### Computed outward shift of the neighbours and defect formation energy for hafnium vacancies in crystals that contain selenium

For 12 hafnium vacancies in crystals that contain selenium, the outward shift of the neighbours and defect formation energy were calculated in GPAW 26.7.0 with PBE+D3(BJ), and the table collects the results.

\begin{tabular}{lrrrr}
\hline
crystal & crystal structure & defect & mean outward shift of neighbours (Å) & defect formation energy (eV) \\
\hline
Hf2SeS3 & P3m1 & Hf vacancy (next to 6 S), cell of 23 atoms & 0.253 & 7.619 \\
Hf2Se3S & P-3m1 & Hf vacancy (next to 3 S and 3 Se), cell of 35 atoms & 0.251 & 6.666 \\
Hf3SeS5 & P31m & Hf vacancy, cell of 26 atoms & 0.059 & 7.858 \\
HfSe2 & CdI2 type & Hf vacancy, +1.5\% biaxial strain in the (0001) plane, cell of 26 atoms & 0.046 & 6.118 \\
Hf4TeSe7 & Pm & Hf vacancy (site 4 of 4), cell of 23 atoms & 0.013 & 6.370 \\
HfTeSe & P3m1 & Hf vacancy, cell of 26 atoms & 0.002 & 4.727 \\
ZrHfSe4 & P-3m1 & Hf vacancy, +1.5\% biaxial strain in the (0001) plane, cell of 23 atoms & -0.004 & 5.960 \\
Hf3Se2S4 & P-3m1 & Hf vacancy (next to 6 S), cell of 35 atoms & -0.004 & 8.941 \\
ZrHfTiSe6 & P3m1 & Hf vacancy, cell of 35 atoms & -0.038 & 6.840 \\
HfTiSe4 & P-3m1 & Hf vacancy, cell of 23 atoms & -0.042 & 6.695 \\
ZrHfSe3S & P3m1 & Hf vacancy, cell of 23 atoms & -0.055 & 7.162 \\
HfSeS & P3m1 & Hf vacancy (site 1 of 4), cell of 35 atoms & -0.242 & 7.312 \\
\hline
\end{tabular}

Of all entries, the defect formation energy was highest for the Hf vacancy in Hf3Se2S4 (8.941 eV) and lowest for the Hf vacancy in HfTeSe (4.727 eV). The values showed no evident connection between outward shift of the neighbours and defect formation energy. Averaged over the 6 crystals that contain sulfur, the defect formation energy was 7.593 eV, compared with 6.118 eV for the others.

The defects carried no charge. Their energies assumed atoms were exchanged with the pure elements.